All values in the table were calculated with r2SCAN in VASP 6.6.1 and give the change in volume per atom and density of states near the Fermi level of 13 point defects in crystals that contain aluminium.

\begin{tabular}{lrrrr}
\hline
crystal & crystal structure & defect & change in volume (\%) & DOS within 0.4 eV of the Fermi level (states/eV per atom) \\
\hline
HfAl2 & cubic Laves & 6.25\% Au & 0.1 & 0.35 \\
TiTaAl6 & P4/mmm & Nb-doped, cell of 32 atoms & 0.1 & 0.29 \\
V2AlO4 & Imma & Mn-doped, cell of 28 atoms & 0.7 & 0.26 \\
TaAl3 & I4/mmm & 11.1\% Zr & 1.1 & 0.18 \\
V2AlC & P6\_3/mmc & 25\% Zn & 0.1 & 0.55 \\
LaAl2Ge2 & P-3m1 & Cd-doped, cell of 30 atoms & 1.1 & 0.33 \\
LaScAl4 & Pmma & Cd-doped, cell of 24 atoms & 1.1 & 0.55 \\
ScAl2 & cubic Laves & Zr-doped, cell of 24 atoms & -0.4 & 0.47 \\
NbAl2Ru & I-4m2 & 20\% Zr & 1.3 & 0.43 \\
La3Al11 & Immm & Zn-doped, cell of 28 atoms & -0.1 & 0.32 \\
HfAl3 & I4/mmm & 12.5\% Nb & -0.9 & 0.27 \\
Sr3NbAl2O9 & P-3m1 & 16.7\% La & 0.0 & 0.28 \\
ZrAl3 & I4/mmm & 16.7\% Hg & 5.2 & 0.31 \\
\hline
\end{tabular}

The data show no clear connection between the density of states near the Fermi level and the change in volume per atom. The change in volume per atom ranges from −0.9 % for HfAl3 with 12.5% Nb to 5.2 % for ZrAl3 with 16.7% Hg.